# A table of minimum direct gap, electron affinity and ionisation energy for films that contain arsenic

The table below lists the minimum direct gap, electron affinity and ionisation energy of 11 films that contain arsenic. All values were calculated with HSE06 in VASP. Before these calculations, the crystal structures had been relaxed with PBE.

```
crystal           crystal structure                    film  minimum direct gap (eV)  electron affinity (eV)  ionisation energy (eV)
K2PdAs2(100)                   Cmcm                   6.6 Å                      1.3                     1.2                    2.49
InAs(10-10)                wurtzite                   7.5 Å                      1.4                     3.9                    5.30
In2AsP(110)                       –  8 Å, As at the surface                      1.7                     3.6                    5.35
Al4SbAsP2(11-20)                R3m                  10.1 Å                      1.5                     4.3                    5.39
In3AsP2(010)                   Imm2                   6.4 Å                      1.6                     4.3                    5.40
Al4Sb2AsP(11-20)                R3m                  10.5 Å                      1.6                     4.2                    5.41
AlGa2As3(11-20)                P3m1                  10.2 Å                      1.8                     4.1                    5.51
Al2Ga2InAs5(010)                 Cm                   6.2 Å                      1.2                     4.6                    5.58
BAs(110)                zinc blende                  10.2 Å                      2.4                     4.4                    5.62
Al2GaAs2P(010)                 Imm2                  12.0 Å                      2.3                     4.0                    5.73
AlAs(110)               zinc blende                   4.1 Å                      2.9                     3.5                    6.13
```

The ionisation energy spans a range from 2.49 eV for K2PdAs2(100) up to 6.13 eV for AlAs(110). These are the lowest and highest values in the table. The ionisation energy and the minimum direct gap tend to go together here. In most cases, a crystal whose ionisation energy is higher also has a minimum direct gap that is larger, although there can be exceptions. We can see an exception when we compare Al2Ga2InAs5(010) with In2AsP(110). Al2Ga2InAs5(010) has the higher ionisation energy (5.58 eV against 5.35 eV), and yet its minimum direct gap of 1.2 eV is smaller than the 1.7 eV of In2AsP(110). Looking only at the ionisation energy, we could hardly tell Al2Ga2InAs5(010) (5.58 eV) from BAs(110) (5.62 eV). Their minimum direct gap, however, is clearly different, with 1.2 eV for Al2Ga2InAs5(010) and 2.4 eV for BAs(110).